### Crystals that contain arsenic compared by formation energy and band gap

The table below lists the formation energy and band gap of 11 crystals that contain arsenic, as calculated with PBEsol in GPAW 26.7.0.

| crystal | formation energy (eV/atom) | band gap (eV) |
|---|---|---|
| CuPd5As2P2 (Fmm2) | −0.191 | 0.000 |
| Al5As3P2 (Imm2) | −0.486 | 1.288 |
| Ta3Si4As2 (C222) | −0.422 | 0.000 |
| Al3B3AsN5 (Cm) | −0.663 | 1.092 |
| WSiAs (P4/nmm) | −0.140 | 0.000 |
| CuAs2O4 (P4_2/mbc) | −0.983 | 0.655 |
| Al3In2Sb3As2 (Cm) | −0.181 | 0.418 |
| CaMg2BiAs (P3m1) | −0.725 | 0.572 |
| Zn4As2Se (P-6m2) | −0.121 | 0.000 |
| SiAs2O7 (P2_1/c) | −1.500 | 2.404 |
| Al2InAsN2 (P3m1) | −0.343 | 0.000 |

The band gap and the formation energy tend to move in opposite directions: where the band gap is larger, the formation energy is mostly lower. Al3In2Sb3As2 and Ta3Si4As2 illustrate that the relation is not strict: Al3In2Sb3As2 has the larger band gap of the two (0.418 eV against 0.000 eV), yet the higher formation energy (−0.181 eV/atom against −0.422 eV/atom). Al5As3P2 and CuAs2O4 likewise depart from the tendency: Al5As3P2 has the larger band gap (1.288 eV against 0.655 eV), but its formation energy of −0.486 eV/atom is higher than that of CuAs2O4, which is −0.983 eV/atom.

Such calculations leave open whether all of these crystals are accessible in practice. Some of them exist only as theoretical structures.